Calculations with PBEsol in SIESTA 5.4.2 provide the density of states near the Fermi level and formation energy of the 9 crystals of four elements gathered in the table below.

```json
[
  {"crystal": "CaLaPd4As4", "structure": "C2/m", "DOS within 0.2 eV of the Fermi level (states/eV per atom)": 0.4, "formation energy (eV/atom)": -0.84},
  {"crystal": "CoNi2RuB4", "structure": "Pm", "DOS within 0.2 eV of the Fermi level (states/eV per atom)": 0.4, "formation energy (eV/atom)": -0.38},
  {"crystal": "Zr3Ta2CN4", "structure": "I4/mmm", "DOS within 0.2 eV of the Fermi level (states/eV per atom)": 0.3, "formation energy (eV/atom)": -1.58},
  {"crystal": "LiVSO", "structure": "R3m", "DOS within 0.2 eV of the Fermi level (states/eV per atom)": 0.3, "formation energy (eV/atom)": -1.70},
  {"crystal": "In2Cu2SnSb", "structure": "P-4m2", "DOS within 0.2 eV of the Fermi level (states/eV per atom)": 0.3, "formation energy (eV/atom)": 0.07},
  {"crystal": "InAuPd2Sn2", "structure": "P-3m1", "DOS within 0.2 eV of the Fermi level (states/eV per atom)": 0.4, "formation energy (eV/atom)": -0.28},
  {"crystal": "Y2Co2S3O3", "structure": "P-4m2", "DOS within 0.2 eV of the Fermi level (states/eV per atom)": 0.6, "formation energy (eV/atom)": -1.66},
  {"crystal": "V3Co2RuSi3", "structure": "Imm2", "DOS within 0.2 eV of the Fermi level (states/eV per atom)": 0.5, "formation energy (eV/atom)": -0.24},
  {"crystal": "LiNbNCl", "structure": "P-6m2", "DOS within 0.2 eV of the Fermi level (states/eV per atom)": 0.5, "formation energy (eV/atom)": -0.99}
]
```

Among these crystals the formation energy is highest for In2Cu2SnSb, at 0.07 eV/atom, and lowest for LiVSO, at −1.70 eV/atom. As far as this set of crystals is concerned, the density of states near the Fermi level gives no clear indication of the formation energy.